Each row of the table below is one of 10 point defects in crystals that contain gallium. The columns give the outward shift of the neighbours and defect formation energy, which we calculated with PET-OMat-S in UPET 0.3.1.

| crystal | crystal structure | defect | mean outward shift of neighbours (Å) | defect formation energy (eV) |
|---|---|---|---|---|
| AlGaO3 | R32 | Al vacancy, cell of 39 atoms | 0.19 | 11.57 |
| GaAl3N4 | P-43m | Al vacancy, cell of 31 atoms | 0.21 | 9.28 |
| LiGa2CuS4 | I-42m | Ga vacancy, cell of 31 atoms | −0.10 | 4.22 |
| GaAlN2 | R3m | N vacancy (next to 3 Al and 1 Ga), cell of 27 atoms | −0.01 | 4.06 |
| AlGa3P4 | Amm2 | P vacancy (next to 4 Ga), cell of 31 atoms | −0.13 | 3.13 |
| Ga6PN5 | P3m1 | N vacancy (site 1 of 5), cell of 35 atoms | −0.03 | 3.09 |
| CaGa2P2 | P6_3/mmc | P vacancy, cell of 29 atoms | −0.22 | 2.60 |
| Ga4As3P | P-43m | As-on-Ga antisite, cell of 32 atoms | 0.13 | 1.98 |
| GaIn4Sb5 | I-4 | In-on-Sb antisite (next to 4 In), cell of 30 atoms | −0.01 | 1.25 |
| GaCuO2 | R-3m | Cu vacancy, cell of 27 atoms | 0.03 | 0.82 |

We also compared the defect formation energy with the outward shift of the neighbours, but in this table the two showed no clear relation. The mean defect formation energy was 7.01 eV for the 4 crystals that contain aluminium and 2.33 eV for all the others. We kept every defect neutral, and we calculated the defect energies for atoms exchanged with the pure elements.